## Table of minimum direct gaps: crystals of space group P3m1 that contain germanium

Calculated with r2SCAN+rVV10 in VASP 6.6.1: minimum direct gaps of 7 crystals of space group P3m1 that contain germanium. Structures come from an earlier relaxation with r2SCAN. Mean atomic masses come from the formulas, not from the calculations.

```
crystal,mean atomic mass (u),minimum direct gap (eV)
SiGe5,65.2,0.71
ZrHfGeO6,48.7,2.72
Si2GePbO8,38.7,1.31
HfSi2GeO8,36.3,4.64
Si7Ge,33.7,1.40
ZrSi2GeO8,29.0,4.65
TiSi2GeO8,25.4,5.06
```

As a rule, where the mean atomic mass is higher, the minimum direct gap is smaller. Against the trend, ZrHfGeO6 has a higher mean atomic mass than Si2GePbO8, 48.7 u against 38.7 u, and a minimum direct gap that is larger, 2.72 eV against 1.31 eV. Down the group the minimum direct gap drops without a break: TiSi2GeO8 5.06 eV, ZrSi2GeO8 4.65 eV, HfSi2GeO8 4.64 eV.